Below are 12 crystals that contain oxygen. Their volume per atom and minimum direct gap come from r2SCAN calculations carried out in VASP 6.6.1.

| crystal | structure | volume per atom (Å³) | minimum direct gap (eV) |
|---|---|---|---|
| Ca6SiGeO2 | P4/mmm | 20.9 | 0.2 |
| Ca3SiO | Imma | 20.9 | 0.3 |
| CaPbO3 | I4/mcm | 14.1 | 0.5 |
| ZrSnPb2O6 | P4/mmm | 13.9 | 3.0 |
| LiZr2AlO6 | P4/mmm | 13.2 | 0.6 |
| BaSrZrGeO6 | F-43m | 12.9 | 4.7 |
| Mg2ScTaO6 | P4/mmm | 12.5 | 2.4 |
| SrCaTi2O6 | I-42m | 11.6 | 2.6 |
| Ti3N2O3 | Cm | 11.4 | 2.1 |
| Nb8Ag2O21 | C2/m | 11.3 | 2.0 |
| Mg6WSeO12 | R-3 | 10.5 | 3.7 |
| HfGeO4 | I4_1/a | 10.3 | 5.1 |

Although the volume per atom of CaPbO3 (14.1 Å³) is close to that of ZrSnPb2O6 (13.9 Å³), their minimum direct gaps differ clearly: 0.5 eV against 3.0 eV. Crystals with a larger volume per atom mostly have a smaller minimum direct gap. The tendency does not hold for ZrSnPb2O6 and Nb8Ag2O21. Although ZrSnPb2O6 has the larger volume per atom, 13.9 Å³ compared with 11.3 Å³, its minimum direct gap of 3.0 eV is larger than the 2.0 eV of Nb8Ag2O21. A mean volume per atom of 16.9 Å³ holds for the 4 crystals that contain calcium, against 12.0 Å³ for the rest.